## Films with (111) faces: surface energy and work function

We compute the surface energy and work function of 8 films with (111) faces with PBEsol, using Quantum ESPRESSO, and collect the results in the table.

```
crystal     crystal structure    film  surface energy (J/m²)  work function (eV)
In2Pt(111)       antifluorite  11.0 Å                  0.898                4.07
AuPd3(111)         Cu3Au type   9.1 Å                  1.568                5.45
LaB6(111)               Pm-3m   9.5 Å                  1.774                4.15
Ti3Au(111)         Cu3Au type  13.9 Å                  2.023                4.36
TiPt3(111)         Cu3Au type  11.3 Å                  2.032                5.34
Co(111)                   fcc  16.0 Å                  2.463                5.20
Ta(111)                   bcc   4.7 Å                  3.021                3.81
Cr(111)                   bcc  11.4 Å                  3.912                4.21
```

Cr(111) shows the highest surface energy in the table (3.912 J/m²), while In2Pt(111) shows the lowest (0.898 J/m²). Across the table, the work function gives no clear guide to the surface energy. Despite a similar work function, 4.15 eV for LaB6(111) and 4.21 eV for Cr(111), the two differ clearly in the surface energy: 1.774 J/m² against 3.912 J/m².